The following table summarises maximum atomic spin moment, formation energy, density and mean nearest-neighbour distance for 6 crystals of four elements. The values were computed in VASP 6.6.1 at the PBE level.

<table>
<tr><th>crystal</th><th>structure</th><th>max. spin moment of an atom (μB)</th><th>formation energy (eV/atom)</th><th>density (g/cm³)</th><th>mean nearest-neighbour distance (Å)</th></tr>
<tr><td>LaYTi2O6</td><td>P-3m1</td><td>0.1</td><td>-3.1435</td><td>5.1</td><td>2.0566</td></tr>
<tr><td>LiCuPO4</td><td>R-3</td><td>0.5</td><td>-1.7307</td><td>3.4</td><td>1.6658</td></tr>
<tr><td>ScVIr6B</td><td>F-43m</td><td>0.6</td><td>-0.5649</td><td>16.5</td><td>2.2362</td></tr>
<tr><td>NaLiNi2O4</td><td>C2/m</td><td>0.7</td><td>-1.1998</td><td>4.6</td><td>1.9868</td></tr>
<tr><td>InFe2Co4Pb</td><td>R-3m</td><td>2.9</td><td>0.1919</td><td>10.0</td><td>2.5732</td></tr>
<tr><td>LiMn2AgO4</td><td>P2/m</td><td>3.6</td><td>-1.3982</td><td>5.4</td><td>2.0051</td></tr>
</table>

Values of the formation energy range from -3.1435 eV/atom for LaYTi2O6 to 0.1919 eV/atom for InFe2Co4Pb. On the whole, the density is higher where the formation energy is higher, although the tendency is not strict. An exception is seen for LiCuPO4 and LaYTi2O6: LiCuPO4 has the higher formation energy of the two (-1.7307 eV/atom against -3.1435 eV/atom), yet its density is lower (3.4 g/cm³ against 5.1 g/cm³).

Volumes calculated with PBE are usually slightly larger than measured ones. The densities are therefore slightly too low. It should be kept in mind that some of these crystals are known only from calculations. Whether all of them can be made is not shown here.